Mean nearest-neighbour distance and density of crystals that contain titanium: calculated values

Below, 8 crystals that contain titanium are listed together with their mean nearest-neighbour distance and density, which were obtained from MACE-MPA-0 calculations in MACE. The mean atomic mass is included for reference and follows from the formula rather than from the calculations.

| crystal | mean nearest-neighbour distance (Å) | density (g/cm³) | mean atomic mass (u) |
|---|---|---|---|
| TiAlNiRh (P4mm) | 2.581 | 7.262 | 59.1 |
| TiRu6Si3Ge3 (P3m1) | 2.452 | 8.179 | 73.6 |
| Ti2CoNiSi2 (Amm2) | 2.410 | 5.715 | 44.9 |
| Hf3TiN4 (Cmmm) | 2.232 | 11.825 | 79.9 |
| ScTiN2 (P4/mmm) | 2.186 | 4.784 | 30.2 |
| Zr3TiO8 (Pm-3m) | 2.175 | 5.671 | 37.5 |
| Sr2TiSnO6 (P4/m) | 2.122 | 5.617 | 43.8 |
| ZrTiGe2O6 (P4/mmm) | 2.095 | 4.728 | 38.0 |

For TiAlNiRh a mean nearest-neighbour distance of 2.581 Å was obtained, the largest in the set, and for ZrTiGe2O6 one of 2.095 Å, the smallest. Crystals with a larger mean nearest-neighbour distance tend to have a higher density as well. Against the trend, a larger mean nearest-neighbour distance is found for TiAlNiRh than for Hf3TiN4 (2.581 Å and 2.232 Å), whereas the density of TiAlNiRh is lower: 7.262 g/cm³, compared with 11.825 g/cm³.